The formation energy, minimum optical phonon frequency and shear modulus of 13 crystals that contain oxygen were calculated with PBEsol, using VASP, and are collected in the table.

```
crystal    structure  formation energy (eV/atom)  min. optical phonon at Γ (cm⁻¹)  shear modulus (GPa)
RbClO4      P4_2/nmc                     -0.7617                             38.6                 4.78
KCu3O2          R-3m                     -0.6099                             71.3                 6.60
NaCu3O2         R-3m                     -0.6442                             66.7                 6.62
TaPb2BiO6       C2/m                     -1.8116                            -52.0                32.78
LuGaIn2O6      P-6m2                     -2.1368                             54.3                55.27
LiLa2TaO6     P2_1/c                     -3.2294                             63.7                55.61
VInCd2O6        C2/m                     -1.6244                           -109.0                64.51
Sr2MnO3         Immm                     -2.4515                            127.2                65.43
SiGeN2O         P2_1                     -1.2186                            157.4                74.65
RbLaSn2O6     P4/mmm                     -2.2206                             17.0                90.82
CaLaAlO4        I4mm                     -3.3166                            133.8                91.51
ScNbO4          Cmmm                     -3.1420                           -113.0                92.21
Sc2Ti2O7       Fd-3m                     -3.3045                           -123.4               101.24
```

Across the table, formation energy and shear modulus tend to run in opposite directions: crystals with a higher formation energy mostly have a lower shear modulus. SiGeN2O and LuGaIn2O6 depart from this tendency. SiGeN2O has the higher formation energy (-1.2186 eV/atom against -2.1368 eV/atom), yet its shear modulus (74.65 GPa) is higher than that of LuGaIn2O6 (55.27 GPa). Among the entries, the highest shear modulus belongs to Sc2Ti2O7, at 101.24 GPa, and the lowest to RbClO4, at 4.78 GPa. Negative entries among the tabulated phonon frequencies correspond to imaginary frequencies. They mark structures that are not stable in the form considered. Calculations of this kind do not establish whether all of these crystals can be made, and some of them exist only on paper.